### Crystals of space group P3m1: density, longitudinal speed of sound, elastic constant C13 and linear thermal expansion coefficient at 300 K

The density, longitudinal speed of sound, elastic constant C13 and linear thermal expansion coefficient at 300 K shown for the following 7 crystals of space group P3m1 were obtained by calculation, with PBEsol as the method and VASP as the code.

```
crystal	density (g/cm³)	longitudinal speed of sound (km/s)	C13 (GPa)	linear thermal expansion at 300 K (×10⁻⁶/K)
MgHg2Te3	6.54	2.94	26.71	4.2
InBPN	5.17	6.79	55.57	4.4
MgCd2Te3	5.15	3.34	27.15	4.4
MgZn2Te3	5.02	3.71	27.93	6.5
Al2InAs3	4.43	5.02	35.96	3.9
InBP2	4.40	5.74	54.97	3.6
Si5Sn	3.23	6.59	39.35	2.5
```

As a rule, the linear thermal expansion coefficient at 300 K is larger where the density is higher, though the trend is not strict. One exception is MgHg2Te3. Its density of 6.54 g/cm³ is higher than the 5.02 g/cm³ of MgZn2Te3, but its linear thermal expansion coefficient at 300 K, 4.2 ×10⁻⁶/K, is smaller than that of MgZn2Te3, 6.5 ×10⁻⁶/K. In the series MgZn2Te3 6.5 ×10⁻⁶/K, MgCd2Te3 4.4 ×10⁻⁶/K, MgHg2Te3 4.2 ×10⁻⁶/K, only one element changes, moving down its group, and the linear thermal expansion coefficient at 300 K falls at each step.